# Table of degree of spin polarisation near the Fermi level and volume per atom for crystals that contain chromium

This table holds calculated values for 12 crystals that contain chromium. It gives their degree of spin polarisation near the Fermi level and volume per atom. PBEsol in VASP was used.

```
crystal	degree of spin polarisation (%)	volume per atom (Å³)
V4CrN5 (I4/m)	15.1	8.454
CrBe2Co (Heusler)	27.3	9.261
TiTa2Cr2C5 (I4/mmm)	42.5	9.938
TaNb2CrN4 (R-3m)	6.3	9.997
CrFe2Si (Heusler)	97.7	10.547
Ta2CrN3 (P-62m)	60.9	10.620
NbCrSi3C5 (P3m1)	19.5	11.070
CaY2CrO6 (R-3)	100.0	12.445
MnCrAsP (P3m1)	6.0	13.677
CrFeAs2 (P-3m1)	36.5	14.311
CrNiTeS (P3m1)	40.8	16.022
Cr3PtTe3Se (P3m1)	42.1	20.093
```

In this table, the degree of spin polarisation near the Fermi level does not follow the volume per atom in any clear way. The degree of spin polarisation near the Fermi level is highest for CaY2CrO6 (100.0 %) and lowest for MnCrAsP (6.0 %).